**Computed electron affinity, surface energy and minimum direct gap for films that contain aluminium**

What the table holds is the electron affinity, surface energy and minimum direct gap of 18 films that contain aluminium, and every value comes from a PBEsol calculation run in Quantum ESPRESSO.

| crystal | crystal structure | film | electron affinity (eV) | surface energy (J/m²) | minimum direct gap (eV) |
|---|---|---|---|---|---|
| AlGaAsN(11-20) | R3m | 3.6 Å | 3.5 | 0.276 | 2.3 |
| AlGaSbP(11-20) | P3m1 | 4.1 Å | 3.9 | 0.463 | 1.6 |
| AlGa2SbAs2(11-20) | P3m1 | 8.3 Å | 4.1 | 0.590 | 1.1 |
| AlIn4P5(11-20) | R3m | 4.1 Å | 3.7 | 0.592 | 2.0 |
| Al2Ga3Sb4As(100) | Imm2 | 8.6 Å | 4.2 | 0.606 | 0.5 |
| CaAlAs(11-20) | P3m1 | 5.9 Å | 3.6 | 0.753 | 0.3 |
| AlGa3As3P(11-20) | R3m | 9.9 Å | 4.4 | 0.754 | 1.1 |
| AlGa2InP4(010) | Cm | 5.9 Å | 4.5 | 0.795 | 1.1 |
| Al2GaAs2P(100) | Imm2 | 9.9 Å | 4.6 | 0.827 | 1.2 |
| Al2Ga3P4N(11-20) | R3m | 5.6 Å | 4.9 | 0.848 | 0.6 |
| Al4GaP5(11-20) | R3m | 5.8 Å | 5.2 | 1.033 | 0.4 |
| AlGaO3(0001) | R-3 | 13.3 Å | 2.9 | 1.122 | 3.8 |
| Al2Ga2GeO8(001) | C2/m | 7.6 Å | 5.4 | 1.371 | 1.4 |
| AlGaIn4N6(010) | Cm | 10.2 Å | 4.6 | 1.589 | 0.7 |
| ScAl3N4(11-20) | P3m1 | 4.8 Å | 2.9 | 2.000 | 2.0 |
| ScAl2Ga3N6(10-10) | P31m | 4.8 Å | 4.0 | 2.136 | 1.7 |
| AlBN2(010) | Pmc2_1 | 5.0 Å | 3.4 | 2.846 | 1.9 |
| ScAlN2(010) | C2/m | 7.6 Å | 3.2 | 2.945 | 0.8 |

Knowing the electron affinity of one of these crystals wouldn't let us guess its surface energy with any confidence. Nothing in the table has a surface energy above that of ScAlN2(010), 2.945 J/m², or below that of AlGaAsN(11-20), 0.276 J/m². On average, the 3 crystals that contain scandium come to a surface energy of 2.360 J/m², while the remaining crystals average 0.964 J/m².